The following table presents calculated values of the formation energy and volume per atom for 17 crystals that contain germanium. The calculations were performed in Quantum ESPRESSO with rVV10. The column for the mean atomic mass is derived from the formula of each crystal rather than from the calculations.

| crystal | structure | formation energy (eV/atom) | volume per atom (Å³) | mean atomic mass (u) |
|---|---|---|---|---|
| Sc2Ge2S5 | P-3m1 | −1.2809 | 21.35 | 43.94 |
| Sc2GeSe4 | R3m | −1.2477 | 24.84 | 68.35 |
| Sc2Ge2Se2S3 | P3m1 | −1.1570 | 22.50 | 54.37 |
| ScGe2SbSe5 | P3m1 | −0.6383 | 25.12 | 78.54 |
| GeBi3SbS7 | P3m1 | −0.4475 | 25.37 | 87.15 |
| GeS | Pnma | −0.4247 | 22.25 | 52.34 |
| GePbSe2 | Pmc2_1 | −0.3996 | 27.19 | 109.44 |
| GeS | Cmcm | −0.3893 | 21.45 | 52.34 |
| Ge2SnPbSe4 | Pm | −0.3675 | 27.21 | 98.38 |
| Ge2SeS | Pmn2_1 | −0.3434 | 23.56 | 64.07 |
| Ge2Sb2Te5 | P-3m1 | −0.1110 | 31.50 | 114.09 |
| GeSb2Te4 | R3m | −0.1081 | 32.75 | 118.08 |
| GeTe | Pnma | −0.0984 | 29.10 | 100.11 |
| GeP | C2/m | −0.0139 | 22.03 | 51.80 |
| SiGe3 | P3m1 | 0.0408 | 23.28 | 61.49 |
| Si7Ge2C5 | R3m | 0.0884 | 14.02 | 28.71 |
| GeTe | zinc blende | 0.1629 | 38.88 | 100.11 |

The formation energy ranges from −1.2809 eV/atom for Sc2Ge2S5 to 0.1629 eV/atom for GeTe (zinc blende). There is no evident relation in this table between the volume per atom of a crystal and its formation energy. Separating the 4 crystals that contain scandium from the remainder gives mean values of the formation energy of −1.0810 eV/atom and −0.1855 eV/atom, respectively.